### Results for films that contain titanium: electron affinity, ionisation energy and minimum direct gap

I computed the electron affinity, ionisation energy and minimum direct gap for 13 films that contain titanium with PBE, using VASP, and collect the results in the following table. The structures used here had already been relaxed with PBEsol.

```json
[
  {"crystal": "TiGeO4(010)", "crystal structure": "Cmmm", "film": "12.9 Å", "electron affinity (eV)": 6.4, "ionisation energy (eV)": 7.76, "minimum direct gap (eV)": 1.37},
  {"crystal": "Sr2TiO4(001)", "crystal structure": "I4/mmm", "film": "18.8 Å", "electron affinity (eV)": 2.0, "ionisation energy (eV)": 4.02, "minimum direct gap (eV)": 2.14},
  {"crystal": "Hf2Ti2SeO7(100)", "crystal structure": "–", "film": "8 Å, Se at the surface", "electron affinity (eV)": 4.4, "ionisation energy (eV)": 6.97, "minimum direct gap (eV)": 2.60},
  {"crystal": "Sr2ZrTiO6(100)", "crystal structure": "I4/m", "film": "11.2 Å", "electron affinity (eV)": 3.1, "ionisation energy (eV)": 6.11, "minimum direct gap (eV)": 3.00},
  {"crystal": "TiO2(110)", "crystal structure": "–", "film": "10 Å, O at the surface", "electron affinity (eV)": 6.0, "ionisation energy (eV)": 7.38, "minimum direct gap (eV)": 1.40},
  {"crystal": "TiSiO4(001)", "crystal structure": "P2_1", "film": "4.8 Å", "electron affinity (eV)": 5.3, "ionisation energy (eV)": 6.26, "minimum direct gap (eV)": 0.95},
  {"crystal": "TiSiGeC(11-20)", "crystal structure": "P3m1", "film": "5.4 Å", "electron affinity (eV)": 4.1, "ionisation energy (eV)": 4.64, "minimum direct gap (eV)": 0.75},
  {"crystal": "Ti2CO2(100)", "crystal structure": "I-4m2", "film": "9.8 Å", "electron affinity (eV)": 4.1, "ionisation energy (eV)": 4.34, "minimum direct gap (eV)": 0.20},
  {"crystal": "MgTi2O5(001)", "crystal structure": "Cmcm", "film": "15.0 Å", "electron affinity (eV)": 3.8, "ionisation energy (eV)": 6.08, "minimum direct gap (eV)": 2.63},
  {"crystal": "HfTiO4(100)", "crystal structure": "–", "film": "8 Å, O at the surface", "electron affinity (eV)": 3.8, "ionisation energy (eV)": 6.83, "minimum direct gap (eV)": 3.34},
  {"crystal": "MgTiO3(11-20)", "crystal structure": "R-3", "film": "10.1 Å", "electron affinity (eV)": 3.9, "ionisation energy (eV)": 6.84, "minimum direct gap (eV)": 2.95},
  {"crystal": "Hf2Ti2SO7(100)", "crystal structure": "–", "film": "8 Å, S at the surface", "electron affinity (eV)": 4.4, "ionisation energy (eV)": 7.28, "minimum direct gap (eV)": 2.86},
  {"crystal": "ZrTiO4(110)", "crystal structure": "Pmc2_1", "film": "10.7 Å", "electron affinity (eV)": 4.2, "ionisation energy (eV)": 7.32, "minimum direct gap (eV)": 3.16}
]
```

The ionisation energy ranges from 4.02 eV for Sr2TiO4(001) up to 7.76 eV for TiGeO4(010). Crystals with a larger electron affinity mostly have a higher ionisation energy as well. The tendency does not hold for TiSiO4(001) and ZrTiO4(110): although the electron affinity of TiSiO4(001) (5.3 eV) is larger than that of ZrTiO4(110) (4.2 eV), the ionisation energy of TiSiO4(001) (6.26 eV) is lower than that of ZrTiO4(110) (7.32 eV).